Below are the mean nearest-neighbour distance and surface energy of 11 films that contain nickel, all calculated with PET-OMAD-S in UPET.

| crystal | crystal structure | film | mean nearest-neighbour distance (Å) | surface energy (J/m²) |
|---|---|---|---|---|
| NiAgSn2(10-10) | P-3m1 | 10.8 Å | 2.5816 | 0.87 |
| HfNiGe2(100) | Pmn2_1 | 5.8 Å | 2.4867 | 1.39 |
| Ba2Ni5Ge4(100) | C2/m | 10.8 Å | 2.4807 | 1.04 |
| Ti2InNi2(100) | P4_2/mnm | 10.3 Å | 2.4804 | 1.94 |
| VNi2(001) | Immm | 3.8 Å | 2.4296 | 2.91 |
| CoNiCuMo(100) | I-4m2 | 7.2 Å | 2.4190 | 2.60 |
| NiRuGe4(11-20) | R-3m | 4.1 Å | 2.3928 | 1.07 |
| NiPdGe2(100) | Pmn2_1 | 7.0 Å | 2.3642 | 1.41 |
| HfNiSi4(11-20) | R-3m | 7.3 Å | 2.3427 | 1.60 |
| NiSi(010) | Pmmn | 8.2 Å | 2.3059 | 1.87 |
| Cs2NiF6(110) | Fm-3m | 9.4 Å | 2.0691 | 0.15 |

Looking at surface energy, VNi2(001) comes out highest at 2.91 J/m² and Cs2NiF6(110) lowest at 0.15 J/m². Between the surface energy and the mean nearest-neighbour distance there is no clear connection in these results.